Table of minimum direct gap, density and mean nearest-neighbour distance for crystals that contain chlorine

Here we collect the minimum direct gap, density and mean nearest-neighbour distance of 8 crystals that contain chlorine. The values come from calculations with PBEsol, run in ABINIT. The column for mean atomic mass does not come from the calculations. It is taken from the formula.

```
crystal,minimum direct gap (eV),mean atomic mass (u),density (g/cm³),mean nearest-neighbour distance (Å)
CaBrCl (P2/m),4.71,51.8,2.856,2.7685
CsRbClF (P4/mmm),4.46,68.2,3.384,3.1057
RbLiBrCl (R3m),4.27,51.9,3.221,2.8697
Cs2TiCl6 (Fm-3m),2.25,58.5,3.293,2.6263
CsPbCl3 (cubic perovskite),1.84,89.3,4.182,3.0414
TlCl (CsCl type),1.80,119.9,7.444,3.2633
CuCl (rock salt),1.78,49.5,5.236,2.5038
CsPbICl2 (P4/mmm),1.34,107.6,4.446,3.1212
```

The lowest density belongs to CaBrCl (2.856 g/cm³). The highest belongs to TlCl (7.444 g/cm³). The density and the minimum direct gap tend to move in opposite directions. A higher density usually goes with a smaller minimum direct gap. TlCl and CsPbICl2 go against this trend. TlCl has the higher density of the two, 7.444 g/cm³ against 4.446 g/cm³. Yet its minimum direct gap is larger: 1.80 eV against 1.34 eV.